**Table of net spin moments per atom for crystals that contain titanium**

For 11 crystals that contain titanium, we calculated the net spin moments per atom with WC, using Quantum ESPRESSO. The results are collected in the table. Note the two steps: the structures were relaxed with PBEsol, and the properties were calculated afterwards with a different method. The column with the mean atomic mass was not calculated in the simulations but taken from the formula of each crystal.

```
crystal             mean atomic mass (u)  net moment per atom (μB)
TiFe2BiO6 (R3)                      46.5                     0.013
TiNbCu3 (I4mm)                      66.3                     0.037
La2TiGaO6 (P4/mmm)                  49.1                     0.057
Hf2TiTaO8 (P2)                      59.5                     0.074
ZrTi2TaO8 (Cmm2)                    41.3                     0.077
TiNbO4 (I-4m2)                      34.1                     0.089
TiAl2BiO6 (R3)                      40.7                     0.100
Ti2ZnNiO6 (R3)                      31.6                     0.200
TiNb2VO8 (C2/m)                     34.4                     0.206
Ti2MnPbO6 (R3)                      45.4                     0.500
Ti2MnSnO6 (R3)                      36.5                     0.500
```

In most cases, the crystals whose net spin moment per atom is larger are those whose mean atomic mass is lower. One exception is Ti2MnPbO6, whose net spin moment per atom of 0.500 μB is larger than the 0.089 μB of TiNbO4, whilst its mean atomic mass, 45.4 u, is higher than 34.1 u.